**Crystals of two elements: density and volume per atom**

The numbers below are calculated, not measured: density and volume per atom for 13 crystals of two elements, obtained with SCAN in GPAW. The mean atomic mass is listed for reference. It is fixed by the composition, not computed.

| crystal | density (g/cm³) | mean atomic mass (u) | volume per atom (Å³) |
|---|---|---|---|
| HfC (zinc blende) | 10.084 | 95.3 | 15.685 |
| MoGe3 (Pm-3n) | 8.326 | 78.5 | 15.648 |
| Cu3Sb (Fm-3m) | 8.939 | 78.1 | 14.508 |
| HfO2 (fluorite) | 10.915 | 70.2 | 10.675 |
| MnFe (WC type) | 9.100 | 55.4 | 10.108 |
| GeS (rock salt) | 4.455 | 52.3 | 19.511 |
| ZrO2 (fluorite) | 6.271 | 41.1 | 10.876 |
| AlP (zinc blende) | 2.352 | 29.0 | 20.462 |
| MgS (zinc blende) | 2.071 | 28.2 | 22.591 |
| TiO2 (P4_2/mnm) | 4.254 | 26.6 | 10.391 |
| Si7C (P-43m) | 2.511 | 26.1 | 17.245 |
| Si3C (P3m1) | 2.715 | 24.1 | 14.722 |
| KLi3 (Fm-3m) | 0.751 | 15.0 | 33.100 |

As a rough rule, crystals with a higher density here tend to have a smaller volume per atom, though not in every case. For HfC and TiO2, the density is 10.084 g/cm³ and 4.254 g/cm³, and the volume per atom is 15.685 Å³ and 10.391 Å³. Here the crystal with the higher density has the larger volume per atom, against the tendency. The atoms of HfC take up more room than those of TiO2, yet HfC is the denser of the two. The reason is that its atoms are heavier on average: 95.3 u against 26.6 u.